**Calculated distance to the site's neighbours and change in volume per atom of copper-doped crystals**

Set: 12 copper-doped crystals. Quantities: distance to the site's neighbours and change in volume per atom. Source: PBEsol calculations in VASP.

```
crystal,crystal structure,defect,mean distance to neighbours (Å),change in volume (%)
Pt2Si,I4/mmm,"Cu-doped, cell of 24 atoms",2.669,-0.438
AgAu,R-3m,"Cu-doped, cell of 32 atoms",2.830,-0.823
Hg2TeSe,R3m,"Cu-doped, cell of 28 atoms",2.456,-3.126
MgZnCdO3,P3m1,"Cu-doped, −1% biaxial strain in the (0001) plane, cell of 24 atoms",2.135,0.100
HfO2,Pca2_1,"Cu-doped, cell of 24 atoms",2.145,-1.221
Au,fcc,"Cu-doped, cell of 27 atoms",2.835,-1.022
Mg3Bi2,P-3m1,"Cu-doped, cell of 30 atoms",2.975,-1.647
HgTe,zinc blende,"Cu-doped, cell of 32 atoms",2.552,-2.580
Cs3ZnBr5,I4/mcm,"Cu-doped, cell of 36 atoms",2.372,-0.300
Cd2HgS3,I-4m2,"Cu-doped, cell of 30 atoms",2.280,-2.737
Zr2Ir,I4/mcm,"Cu-doped, cell of 24 atoms",2.774,-1.183
MgH2,rutile,"Cu-doped, cell of 48 atoms",1.747,-2.099
```

No clear trend links the distance to the site's neighbours to the change in volume per atom here. Top of the range in change in volume per atom: Cu-doped MgZnCdO3, 0.100 %. Bottom: Cu-doped Hg2TeSe, -3.126 %. Split the table by whether the crystals contain mercury. The 3 that do have a mean change in volume per atom of -2.814 %. The others have -0.959 %.